Calculated values of mean nearest-neighbour distance and density of states near the Fermi level are given below for 6 films with (110) faces. All calculations used PBEsol and were run in VASP.

```
crystal       crystal structure                     film  mean nearest-neighbour distance (Å)  DOS within 0.2 eV of the Fermi level (states/eV per atom)
NiS2(110)                  Pa-3                    7.8 Å                                 2.12                                                        0.7
TaVWSi6(110)               I4mm                    9.0 Å                                 2.54                                                        0.7
LiAl2Rh(110)            Heusler                    6.4 Å                                 2.54                                                        0.5
W(110)                      bcc                    4.5 Å                                 2.59                                                        1.0
CaLaCd2(110)            Heusler                    8.1 Å                                 3.24                                                        1.0
Ca(110)                       –  10 Å, Ca at the surface                                 3.82                                                        1.4
```

- Of the crystals listed, Ca(110) has the highest density of states near the Fermi level (1.4 states/eV per atom) and LiAl2Rh(110) the lowest (0.5 states/eV per atom).
- There is a general tendency for the density of states near the Fermi level to be higher where the mean nearest-neighbour distance is larger.
- This does not hold for every pair. LiAl2Rh(110) has the larger mean nearest-neighbour distance (2.54 Å against 2.12 Å for NiS2(110)), yet its density of states near the Fermi level is lower: 0.5 states/eV per atom against 0.7 states/eV per atom.
- LiAl2Rh(110) and W(110) have nearly the same mean nearest-neighbour distance (2.54 Å and 2.59 Å) but clearly different densities of states near the Fermi level (0.5 states/eV per atom and 1.0 states/eV per atom).